Here are 16 elemental crystals. The columns show density, Debye temperature and mean nearest-neighbour distance. These are calculated values. The method is r2SCAN, and the program is VASP.

```
crystal  structure  density (g/cm³)  elastic Debye temperature (K)  mean nearest-neighbour distance (Å)
Pb             hcp            11.12                          107.3                                3.509
Cu             fcc             9.21                          371.6                                2.531
Mn             fcc             8.77                          605.5                                2.450
Co           Fd-3m             8.70                          476.2                                2.416
Nb           Fd-3m             8.25                          307.2                                2.862
Pb         diamond             8.21                          104.5                                3.008
Fe             bcc             7.92                          421.4                                2.477
As           Pm-3m             6.28                          334.0                                2.706
La        P6_3/mmc             6.16                          148.4                                3.724
Te          P3_121             5.87                          138.7                                2.834
Sn         diamond             5.57                          214.7                                2.843
Ti          P6/mmm             4.66                          493.1                                2.702
Ba             bcc             3.52                          108.2                                4.383
Sc             hcp             2.99                          346.5                                3.230
Si             R-3             2.57                          665.6                                2.350
Si            Ia-3             2.54                          686.0                                2.317
```

The Debye temperature and the mean nearest-neighbour distance tend to move in opposite directions. A higher Debye temperature usually comes with a smaller mean nearest-neighbour distance. Not every pair fits. Sc has the higher Debye temperature, 346.5 K compared with 138.7 K for Te. Its mean nearest-neighbour distance, 3.230 Å, is larger than the 2.834 Å of Te. The top value of the Debye temperature belongs to Si (Ia-3): 686.0 K. The bottom value belongs to Pb (diamond): 104.5 K. Pb (hcp) and Ba are close in Debye temperature, with 107.3 K and 108.2 K. They differ clearly in mean nearest-neighbour distance. The values are 3.509 Å and 4.383 Å.